**Table of crystals of space group C2 that contain oxygen with their computed formation energy, band gap and net spin moment per atom**

The table below lists 8 crystals of space group C2 that contain oxygen with their formation energy, band gap and net spin moment per atom. All of these values come from PBE calculations run in CP2K.

| crystal | formation energy (eV/atom) | band gap (eV) | net moment per atom (μB) |
|---|---|---|---|
| YTiTa2O8 | -3.0286 | 0.17 | 0.1 |
| Ti3Pb3S2O2 | -1.0014 | 0.00 | 0.1 |
| Ti3Sn3S2O2 | -1.0125 | 0.00 | 0.1 |
| HfV2O6 | -2.6543 | 0.00 | 0.2 |
| KCrP2O7 | -2.1822 | 1.97 | 0.3 |
| KCrAs2O7 | -1.4158 | 1.61 | 0.3 |
| V2MnAuO7 | -1.7942 | 0.55 | 0.4 |
| V2FeAuO7 | -1.6939 | 0.63 | 0.5 |

If you scan the formation energy column, the top value belongs to Ti3Pb3S2O2 with -1.0014 eV/atom and the bottom value to YTiTa2O8 with -3.0286 eV/atom. The band gap and the formation energy seem unrelated for these crystals, at least in any way the table makes clear.